**Gap between filled and empty levels and maximum shift of a host atom of point defects in crystals that contain lead**

This table gathers calculated values of gap between filled and empty levels and maximum shift of a host atom for 7 point defects in crystals that contain lead. The calculations used HSE06 and were run in the unnamed code.

| crystal | crystal structure | defect | gap between filled and empty levels (eV) | max. shift of a host atom (Å) |
|---|---|---|---|---|
| CaHf2PbO6 | Imm2 | Ca-on-Pb antisite, cell of 40 atoms | 4.716 | 0.17 |
| K2Ge2Pb2O7 | P-3 | O vacancy (2-fold site), cell of 25 atoms | 4.020 | 0.46 |
| PbTiO3 | P2_1/m | O vacancy (2-fold site), cell of 29 atoms | 1.952 | 0.33 |
| Pb6Te2Se3S | C2/m | Se-on-Pb antisite (site 2 of 2), cell of 36 atoms | 0.992 | 0.43 |
| Mg2SnPbSe4 | Pmm2 | Se vacancy (site 2 of 4), cell of 31 atoms | 0.709 | 0.40 |
| Pb7TeSeS5 | R3m | S vacancy (site 2 of 5), cell of 41 atoms | 0.406 | 0.11 |
| Sn3Pb3Te4Se2 | P-1 | Sn interstitial, cell of 37 atoms | 0.287 | 1.44 |

The gap between filled and empty levels is largest for the Ca-on-Pb antisite in CaHf2PbO6 (4.716 eV) and smallest for the Sn interstitial in Sn3Pb3Te4Se2 (0.287 eV). In this table, the maximum shift of a host atom and the gap between filled and empty levels show no clear relation. On average, the gap between filled and empty levels is 0.599 eV for the 4 crystals that contain selenium and 3.563 eV for the others.